The values in the table are computed ones: the maximum zone-centre phonon frequency without LO shift and volume per atom of 14 crystals with the rock-salt structure, from PBEsol runs in VASP 6.6.1.

```
crystal,"max. phonon at Γ, no LO shift (cm⁻¹)",volume per atom (Å³)
CsI,62,55.88
CsBr,72,46.66
CsCl,98,41.07
SmBi,114,33.28
TmAs,171,23.30
AlSb,181,23.12
ScTe,211,24.50
InSi,215,21.36
TmP,249,21.18
PrN,264,15.39
MnO,355,10.23
HfO,374,11.45
TiB,538,11.32
VH,1046,7.42
```

CsI has the largest volume per atom in the table, at 55.88 Å³, and VH has the smallest volume per atom, at 7.42 Å³. There is a tendency in the table: a larger volume per atom mostly comes with a lower maximum zone-centre phonon frequency without LO shift.

An example that breaks the trend is ScTe, which has a larger volume per atom than TmAs (24.50 Å³ and 23.30 Å³) but a maximum zone-centre phonon frequency without LO shift that is higher (211 cm⁻¹ and 171 cm⁻¹). A clear example of a group trend is CsCl 41.07 Å³, CsBr 46.66 Å³, CsI 55.88 Å³: one element moves down its group, and with each step the volume per atom goes up.